For 13 crystals of space group I4mm, the densities of states near the Fermi level were calculated with LAK. The calculations were run in VASP, and the results are collected in the table below. Before these calculations, all structures were relaxed with r2SCAN. The column of mean atomic masses is derived from the formula, not from the calculations. Such calculations do not establish that the crystals can be made. Some of them have been described only on paper.

| crystal | mean atomic mass (u) | DOS within 0.2 eV of the Fermi level (states/eV per atom) |
|---|---|---|
| HfTiNbN3 | 60.21 | 0.310 |
| WMoO5 | 51.40 | 0.418 |
| TaSbSe5 | 99.65 | 0.441 |
| SrPd2SbAs | 99.43 | 0.373 |
| TaVS5 | 56.03 | 0.554 |
| TaSbS5 | 66.14 | 0.440 |
| CuGe4Te2Se3 | 84.62 | 0.357 |
| Cd4SnTe2S3 | 91.97 | 0.134 |
| CeZnCuO4 | 47.58 | 0.120 |
| SrPd2GeAs | 89.60 | 0.435 |
| VWO5 | 44.97 | 0.326 |
| Hg4PbSe2S3 | 126.37 | 0.241 |
| CeCuPbO4 | 67.84 | 0.114 |

The density of states near the Fermi level ranges from 0.114 states/eV per atom for CeCuPbO4 to 0.554 states/eV per atom for TaVS5. In this table, the mean atomic mass and the density of states near the Fermi level show no clear relation. The 3 crystals that contain tantalum have a mean density of states near the Fermi level of 0.478 states/eV per atom. For the others, the mean is 0.283 states/eV per atom.